Point defects in crystals that contain tellurium, with change in volume per atom and distance to the site's neighbours

Listed: change in volume per atom and distance to the site's neighbours of 13 point defects in crystals that contain tellurium, computed with PBEsol in the unnamed code.

\begin{tabular}{lrrrr}
\hline
crystal & crystal structure & defect & change in volume (\%) & mean distance to neighbours (Å) \\
\hline
Zn2CdHgTe2Se2 & Pm & 12.5\% Sb & 3.522 & 2.9281 \\
ReMoTe2S2 & Imm2 & 25\% Sb & 1.833 & 2.6723 \\
Zn5Te4Se & R3m & Hg-doped, cell of 40 atoms & 1.143 & 2.7581 \\
HgTe & P3\_221 & Cl-doped, +2.25\% biaxial strain in the (0001) plane, cell of 24 atoms & 0.602 & 2.6639 \\
CdCu2SiTe4 & I-42m & Br-doped, cell of 32 atoms & 0.387 & 2.6987 \\
ZnTe & wurtzite & 5.56\% Fe & -0.228 & 2.5817 \\
Mg2AlAgTe4 & I-42m & Zn-doped, cell of 40 atoms & -0.257 & 2.6246 \\
CuAgHgGeTe4 & I-4 & Ga-doped, cell of 32 atoms & -0.336 & 2.6316 \\
Cu2HgSiTe4 & I-42m & Zn-doped, cell of 40 atoms & -0.986 & 2.6663 \\
MgTe & R3m & Cl-doped, cell of 24 atoms & -1.007 & 2.6695 \\
Ga2Te3 & I4\_1md & As-doped, cell of 30 atoms & -1.062 & 2.4084 \\
Ni3TeO6 & R3 & S-doped, cell of 40 atoms & -2.529 & 1.7375 \\
GaAgTe2 & I-42d & 25\% As & -6.082 & 2.4672 \\
\hline
\end{tabular}

- A larger distance to the site's neighbours mostly goes with a larger change in volume per atom here.
- Against this trend, the change in volume per atom of Cl-doped MgTe (−1.007 %) is smaller than that of ZnTe with 5.56% Fe (−0.228 %), even though the distance to the site's neighbours of Cl-doped MgTe (2.6695 Å) is larger than that of ZnTe with 5.56% Fe (2.5817 Å).
- The mean change in volume per atom is 1.479 % for the 3 crystals that contain zinc and −0.944 % for all others.